### Calculated distance to the site's neighbours and change in volume per atom of point defects in crystals that contain hafnium

For 7 point defects in crystals that contain hafnium I ran PET-OMat-S calculations in UPET 0.3.1. The table shows the resulting distance to the site's neighbours and change in volume per atom.

\begin{tabular}{lrrrr}
\hline
crystal & crystal structure & defect & mean distance to neighbours (Å) & change in volume (\%) \\
\hline
ZrHf4NbN6 & P3m1 & 25\% Pb & 3.10 & 13.29 \\
Hf4C3N & Pm-3m & P-doped, cell of 32 atoms & 2.45 & 2.80 \\
ZrHf4C5 & R-3m & 20\% B & 2.44 & 2.45 \\
Zr3HfC3N & R3m & W-doped, cell of 32 atoms & 2.26 & -1.00 \\
Hf2CN & Pm & 16.7\% V & 2.26 & -3.62 \\
Hf3GeO8 & P-43m & 8.33\% Zr & 2.24 & 0.20 \\
Hf2NbVC4 & Pmmm & 25\% N & 2.23 & -0.92 \\
\hline
\end{tabular}

In general, the distance to the site's neighbours and the change in volume per atom go up together here. Where the distance to the site's neighbours is larger, the change in volume per atom tends to be larger too. One case that doesn't fit is Hf2CN with 16.7% V compared with Hf2NbVC4 with 25% N. The distance to the site's neighbours of Hf2CN with 16.7% V is 2.26 Å and that of Hf2NbVC4 with 25% N is 2.23 Å, but the change in volume per atom of Hf2CN with 16.7% V (-3.62 %) is smaller than the -0.92 % of Hf2NbVC4 with 25% N. Averaged over the 3 crystals that contain zirconium, the distance to the site's neighbours is 2.60 Å. For the rest it is 2.29 Å. The distance to the site's neighbours ranges from 2.23 Å for Hf2NbVC4 with 25% N up to 3.10 Å for ZrHf4NbN6 with 25% Pb.